Minimum direct gaps: calculated values for crystals that contain boron

For 11 crystals that contain boron, the minimum direct gaps were calculated with RPBE in GPAW. The results are listed in the table below. All calculations used structures previously relaxed with PBEsol. The mean atomic mass follows from the formula of each crystal and therefore does not depend on the calculations.

```
crystal	structure	mean atomic mass (u)	minimum direct gap (eV)
BN	wurtzite	12.4	8.40
Mg3B2O6	Pnnm	17.3	5.95
AlBN2	Cm	16.5	2.98
AlInBN3	P2_1	32.4	2.59
AlBP2	R3m	24.9	1.53
GaBP2	P3m1	35.6	1.16
GaB2Sb3	Cc	76.1	0.90
GaBAs2	P-4m2	57.6	0.75
AlBAsN	Pmc2_1	31.7	0.45
Al2In2BAs5	Cm	66.9	0.44
In2BSbAs2	Imm2	85.3	0.16
```

There is a general tendency for the minimum direct gap to be smaller where the mean atomic mass is higher. Compare GaBP2 (mean atomic mass 35.6 u, minimum direct gap 1.16 eV) with AlBAsN (mean atomic mass 31.7 u, minimum direct gap 0.45 eV). The mean atomic mass is higher for GaBP2, but the minimum direct gap is larger, contrary to the tendency. The mean minimum direct gap is 0.45 eV for the 4 crystals that contain arsenic and 3.36 eV for all others.